# Electron affinity and minimum direct gap for a set of films with (11-20) faces

This table gives calculated values of the electron affinity and minimum direct gap for 10 films with (11-20) faces. The calculations used PBEsol as implemented in VASP.

| crystal | crystal structure | film | electron affinity (eV) | minimum direct gap (eV) |
|---|---|---|---|---|
| YAlO3(11-20) | P3m1 | 9.9 Å | 2.624 | 3.37 |
| SrAlSnH(11-20) | P3m1 | 4.5 Å | 3.530 | 0.91 |
| In2PN(11-20) | P3m1 | 3.8 Å | 3.804 | 1.70 |
| Cd2PCl(11-20) | – | 9 Å, P at the surface | 4.452 | 0.90 |
| TiO2(11-20) | P6_222 | 6.7 Å | 4.152 | 2.74 |
| Zn3BeSeS3(11-20) | P3m1 | 3.7 Å | 2.979 | 3.39 |
| CaCuP(11-20) | P6_3/mmc | 8.0 Å | 2.903 | 0.77 |
| Si5Ge(11-20) | P3m1 | 5.8 Å, H-capped | 3.393 | 1.38 |
| HfCdO3(11-20) | R3c | 11.0 Å | 4.107 | 2.28 |
| Cd2TeSe(11-20) | P3m1 | 6.7 Å | 3.911 | 1.71 |

Among these crystals, the electron affinity is largest for Cd2PCl(11-20) and smallest for YAlO3(11-20), at 4.452 eV and 2.624 eV respectively. No consistent pattern links the minimum direct gap to the electron affinity in these data. The 3 crystals that contain cadmium have a mean electron affinity of 4.157 eV, compared with 3.341 eV for the others. The minimum direct gap does not settle the electron affinity, as SrAlSnH(11-20) and Cd2PCl(11-20) show. Their minimum direct gap is close (0.91 eV against 0.90 eV), while their electron affinity is 3.530 eV against 4.452 eV.